Shear modulus, elastic constant C11 and formation energy across crystals that contain indium

Here are 15 crystals that contain indium with their shear modulus, elastic constant C11 and formation energy. The values come from PBEsol calculations run in the unnamed code.

| crystal | structure | shear modulus (GPa) | C11 (GPa) | formation energy (eV/atom) |
|---|---|---|---|---|
| Al2InBiAs2 | P3m1 | 18.6 | 76.9 | −0.128 |
| Al2In4Sb5P | P3m1 | 22.9 | 80.9 | −0.081 |
| In7Sb3As4 | R3m | 22.2 | 81.8 | −0.116 |
| In5Bi2P3 | I-4m2 | 20.8 | 86.3 | −0.032 |
| In2Se3 | P-3m1 | 11.3 | 90.3 | −0.474 |
| In5SbAsP3 | R3m | 26.4 | 97.3 | −0.145 |
| In2AsP | P-4m2 | 28.4 | 104.4 | 0.073 |
| GaInSe3 | R32 | 18.1 | 106.1 | −0.431 |
| Ga2In3As3P2 | R3m | 33.0 | 111.0 | −0.218 |
| AlGaInAs3 | P6_3mc | 33.6 | 113.4 | −0.280 |
| AlIn4P5 | R3m | 34.3 | 122.7 | −0.264 |
| MgInNi2 | Heusler | 42.7 | 139.8 | −0.200 |
| AlIn4N5 | R3m | 57.8 | 235.2 | −0.210 |
| V2In | I4/mmm | 91.1 | 249.2 | 0.015 |
| Sc3Al3In5BN12 | P31m | 62.4 | 259.8 | −0.755 |

The elastic constant C11 runs from 76.9 GPa for Al2InBiAs2 up to 259.8 GPa for Sc3Al3In5BN12. There is a rough trend. A higher elastic constant C11 usually comes with a higher shear modulus. Compare GaInSe3 and Al2In4Sb5P: GaInSe3 has an elastic constant C11 of 106.1 GPa and Al2In4Sb5P one of 80.9 GPa, so GaInSe3 has the higher elastic constant C11. Its shear modulus is lower, though: 18.1 GPa for GaInSe3, 22.9 GPa for Al2In4Sb5P.